For 11 crystals that contain germanium I calculated the formation energy and volume per atom with MACE-MPA-0, running the calculations in MACE. The table lists the results. Unlike the other columns, the mean atomic mass needs no calculation beyond the formula.

```
crystal    structure  formation energy (eV/atom)  mean atomic mass (u)  volume per atom (Å³)
Ge3Sn          P-3m1                       0.041                    84                 26.27
GeSb          P4/mmm                       0.231                    97                 25.37
Zr4Hf3Ge        Pmm2                      -0.118                   122                 21.80
Si3Ge           P2/m                       0.004                    39                 21.22
RuGe2       fluorite                      -0.051                    82                 17.11
ZrTiSiGe          Pm                      -0.741                    60                 16.90
Pt5Si3Ge2       C2/m                      -0.384                   120                 16.47
Ti8Si5Ge3         Cm                      -0.605                    46                 15.27
VAlMoGe3          Cm                      -0.194                    65                 15.11
TiGeO3          Amm2                      -2.305                    34                 12.52
HfGe3O8       I4/mmm                      -1.788                    44                  9.76
```

The volume per atom is largest for Ge3Sn, at 26.27 Å³, and smallest for HfGe3O8, at 9.76 Å³. Crystals with a larger volume per atom mostly have a higher formation energy as well. Against this tendency, the formation energy of ZrTiSiGe (-0.741 eV/atom) is lower than that of VAlMoGe3 (-0.194 eV/atom), although ZrTiSiGe has a larger volume per atom (16.90 Å³ against 15.11 Å³).